### Films that contain oxygen, with calculated surface energy, band gap and electron affinity

This entry gives surface energy, band gap and electron affinity for 8 films that contain oxygen. The values come from r2SCAN calculations in GPAW.

| crystal | crystal structure | film | surface energy (J/m²) | band gap (eV) | electron affinity (eV) |
|---|---|---|---|---|---|
| CO2(100) | P4_12_12 | 8.1 Å | 0.1 | 5.4 | 3.3 |
| NaCNO(11-20) | R3m | 8.6 Å | 0.3 | 5.1 | 1.3 |
| Ta2O5(110) | C2/c | 9.1 Å | 1.1 | 3.5 | 3.4 |
| ZrTiO4(001) | C2/m | 14.4 Å | 1.4 | 3.1 | 3.4 |
| BaO2(110) | I4/mmm | 16.0 Å | 0.5 | 2.6 | 0.7 |
| TiO2(001) | rutile | 7.4 Å | 1.9 | 1.9 | 4.0 |
| TiSiO4(010) | Cmmm | 6.3 Å | 0.9 | 1.9 | 6.2 |
| CdO(001) | rock salt | 11.8 Å | 0.8 | 0.2 | 4.8 |

Electron affinity and band gap tend to move in opposite directions. Where the electron affinity is larger, the band gap is mostly smaller. CO2(100) goes against this: its electron affinity is larger than that of BaO2(110) (3.3 eV against 0.7 eV), yet its band gap is larger (5.4 eV against 2.6 eV). The mean electron affinity is 4.5 eV over the 3 crystals that contain titanium. Over the others it is 2.7 eV.